## Calculated densities of crystals of space group Pm-3m

The densities of 12 crystals of space group Pm-3m were calculated with PET-OMAD-S by means of UPET 0.3.1. The values are reported in the table below. The mean atomic mass is included for comparison. It is obtained from the formula rather than from the calculations.

<table>
<tr><th>crystal</th><th>density (g/cm³)</th><th>mean atomic mass (u)</th></tr>
<tr><td>K3NaH4</td><td>1.48</td><td>18.04</td></tr>
<tr><td>Na4H3F</td><td>1.77</td><td>14.25</td></tr>
<tr><td>SrCa3S</td><td>2.22</td><td>47.98</td></tr>
<tr><td>KNa3I4</td><td>3.56</td><td>76.96</td></tr>
<tr><td>Sc3ZnC</td><td>4.01</td><td>42.45</td></tr>
<tr><td>Ti3AlGe</td><td>4.06</td><td>48.64</td></tr>
<tr><td>Sc3InC</td><td>4.76</td><td>52.34</td></tr>
<tr><td>Sr4Te3Se</td><td>4.89</td><td>101.53</td></tr>
<tr><td>Ba3CdF8</td><td>5.30</td><td>56.37</td></tr>
<tr><td>Ga3AlAs4</td><td>6.01</td><td>66.98</td></tr>
<tr><td>Y3TlC</td><td>6.99</td><td>96.62</td></tr>
<tr><td>Lu3InP</td><td>8.60</td><td>134.14</td></tr>
</table>

In general, a higher mean atomic mass is accompanied by a higher density, although the relation is not strict. An exception is provided by KNa3I4 and Sc3InC. The mean atomic mass is higher for KNa3I4, at 76.96 u compared with 52.34 u, yet the density of KNa3I4 is lower, at 3.56 g/cm³ compared with 4.76 g/cm³. The lower density of KNa3I4, whose atoms are the heavier, is explained by the volume per atom. For KNa3I4 it amounts to 35.87 Å³, whereas for Sc3InC it is 18.25 Å³. Among the crystals listed, Lu3InP has the highest density, at 8.60 g/cm³, whereas the lowest density, 1.48 g/cm³, belongs to K3NaH4. When the 3 crystals that contain sodium are taken separately, their densities average 2.27 g/cm³. The other crystals average 5.20 g/cm³.